Table: volume per atom and density of states near the Fermi level for crystals of three elements

Here I collect 10 crystals of three elements together with their volume per atom and density of states near the Fermi level. All values come from my own PBE+D3(BJ) calculations in the unnamed plane-wave code.

```
crystal   structure  volume per atom (Å³)  DOS within 0.2 eV of the Fermi level (states/eV per atom)
Ti3Se4S2      P-3m1                  19.7                                                      0.290
PtMoSe4       P-6m2                  20.1                                                      0.527
Ta2Se3S        P3m1                  20.3                                                      0.766
PtTeSe         P3m1                  21.8                                                      0.335
HgPtSb3        I4mm                  23.0                                                      0.535
TaVS5          Pmm2                  23.9                                                      0.269
TlAuS2         P3m1                  25.3                                                      0.361
AlAgTe2        Amm2                  26.1                                                      0.240
Zn2SbBr         R3m                  28.6                                                      0.138
SiSnSb2         R3m                  34.4                                                      0.177
```

I find the highest density of states near the Fermi level for Ta2Se3S, at 0.766 states/eV per atom, and the lowest for Zn2SbBr, at 0.138 states/eV per atom. If I compare two crystals from the table, the one with the larger volume per atom more often than not has the lower density of states near the Fermi level.

I would point to HgPtSb3 and Ti3Se4S2 as a case that goes against this. Although HgPtSb3 has the larger volume per atom (23.0 Å³, compared with 19.7 Å³), its density of states near the Fermi level (0.535 states/eV per atom) is higher than that of Ti3Se4S2 (0.290 states/eV per atom). If I average the density of states near the Fermi level over the 4 crystals that contain selenium, I get 0.480 states/eV per atom. For the rest the mean is 0.287 states/eV per atom.